What follows is a table of 9 crystals that contain sulfur, each given with its band gap and effective hole mass. None of these figures was measured: they come from calculations with r2SCAN, carried out in VASP 6.6.1. The geometries were not optimised in these calculations but taken from an earlier relaxation with PBE+D3(BJ).

| crystal | structure | band gap (eV) | hole mass (mₑ) |
|---|---|---|---|
| GeSnS4 | P2/m | 1.1 | 1.032 |
| Sb4Te3S3 | Cm | 0.4 | 0.128 |
| MoSeS | R3m | 0.8 | 0.728 |
| ZrSnS4 | P3m1 | 1.2 | 0.813 |
| Sb4Se5S | Pmn2_1 | 1.0 | 0.883 |
| Hf3Se2S4 | Cm | 1.0 | 0.403 |
| GaIn3Se2S2 | P3m1 | 0.9 | 0.296 |
| Mo2SeS3 | P2/m | 0.8 | 0.746 |
| SbAsTe2S | R3m | 0.4 | 0.228 |

Among these crystals, GeSnS4 has the largest effective hole mass, at 1.032 mₑ, and Sb4Te3S3 the smallest, at 0.128 mₑ. Broadly speaking, effective hole mass and band gap increase together in this table. The tendency does not hold everywhere. For Mo2SeS3, the effective hole mass is 0.746 mₑ, above the 0.403 mₑ of Hf3Se2S4, but the band gap of Mo2SeS3, 0.8 eV, is smaller than that of Hf3Se2S4, 1.0 eV.